**Table of longitudinal speed of sound, Debye temperature, bulk modulus and Poisson's ratio for crystals of space group Pmn2_1**

The table lists the longitudinal speed of sound, Debye temperature, bulk modulus and Poisson's ratio of 10 crystals of space group Pmn2_1, calculated with PBEsol in VASP 6.6.1.

| crystal | longitudinal speed of sound (km/s) | elastic Debye temperature (K) | bulk modulus (GPa) | Poisson's ratio |
|---|---|---|---|---|
| HgCdSe2 | 3.2 | 160.34 | 52 | 0.371 |
| Ag3PSe4 | 3.3 | 168.19 | 48 | 0.382 |
| GaInSe2 | 3.3 | 224.17 | 35 | 0.231 |
| CdTeO4 | 3.5 | 246.45 | 46 | 0.321 |
| AlCuTe2 | 4.0 | 232.00 | 55 | 0.314 |
| GaAlAs2 | 5.3 | 348.55 | 71 | 0.261 |
| RuSbAs | 5.6 | 410.03 | 148 | 0.234 |
| InHO2 | 6.0 | 507.13 | 137 | 0.290 |
| NiRuSiGe | 6.4 | 495.09 | 195 | 0.278 |
| RuSO | 7.3 | 581.68 | 219 | 0.283 |

Extremes of longitudinal speed of sound: maximum 7.3 km/s (RuSO), minimum 3.2 km/s (HgCdSe2). The table shows a broad positive relation between Debye temperature and longitudinal speed of sound: a higher Debye temperature usually accompanies a higher longitudinal speed of sound. A deviation: CdTeO4 has Debye temperature 246.45 K and longitudinal speed of sound 3.5 km/s, while AlCuTe2 has Debye temperature 232.00 K and longitudinal speed of sound 4.0 km/s. Although the Debye temperature of CdTeO4 is higher, its longitudinal speed of sound is lower.